Crystals of space group R3c and their formation energy, lattice parameter c and band gap

We calculated the formation energy, lattice parameter c and band gap of 8 crystals of space group R3c with r2SCAN+D3(BJ) in the unnamed code. The results are collected in the table below.

| crystal | formation energy (eV/atom) | c (Å) | band gap (eV) |
|---|---|---|---|
| CaTiO3 | −3.49 | 13.27 | 3.18 |
| InBiO3 | −1.58 | 14.49 | 3.52 |
| ScAlO3 | −3.59 | 13.08 | 5.28 |
| MgTiO3 | −3.26 | 13.68 | 3.90 |
| SrTiO3 | −3.51 | 13.49 | 2.45 |
| GaInS3 | −0.77 | 17.05 | 0.93 |
| CdTiO3 | −2.55 | 13.56 | 3.05 |
| AlBiO3 | −2.32 | 13.27 | 3.43 |

As a rule of thumb for this table, the larger the lattice parameter c, the higher the formation energy. Not every pair of crystals follows it. Compare MgTiO3 and AlBiO3. MgTiO3 has the larger lattice parameter c, 13.68 Å against 13.27 Å. Its formation energy, however, is lower: −3.26 eV/atom against −2.32 eV/atom.